Elastic constant C11, minimum optical phonon frequency and Debye temperature of crystals of space group P-3m1

Here we look at 9 crystals of space group P-3m1. The table shows their elastic constant C11, minimum optical phonon frequency and Debye temperature. We calculated these values with PBEsol, using VASP.

| crystal | C11 (GPa) | min. optical phonon at Γ (cm⁻¹) | elastic Debye temperature (K) |
|---|---|---|---|
| In3Te2S | 71 | 60.7 | 161.3 |
| BaMg2As2 | 93 | 91.9 | 318.2 |
| CaMg2P2 | 122 | 164.9 | 510.3 |
| Si3C | 157 | 90.8 | 652.0 |
| CoCuSn2 | 162 | 136.9 | 302.2 |
| NbAl2Ru3 | 401 | 170.8 | 497.1 |
| Sc2AlN3 | 450 | 185.7 | 916.3 |
| Hf2CO | 465 | 132.6 | 458.5 |
| Ti3C2N | 550 | 192.9 | 978.5 |

The minimum optical phonon frequency is highest for Ti3C2N. Its value is 192.9 cm⁻¹. The minimum optical phonon frequency is lowest for In3Te2S. Its value is 60.7 cm⁻¹. A pattern appears when we sort by elastic constant C11. As the elastic constant C11 becomes higher, the minimum optical phonon frequency mostly becomes higher. Some crystals may break the pattern. Not every crystal follows this trend. Compare Hf2CO with CaMg2P2. Hf2CO has the higher elastic constant C11 of the two, 465 GPa against 122 GPa. Yet its minimum optical phonon frequency is lower, 132.6 cm⁻¹ against 164.9 cm⁻¹.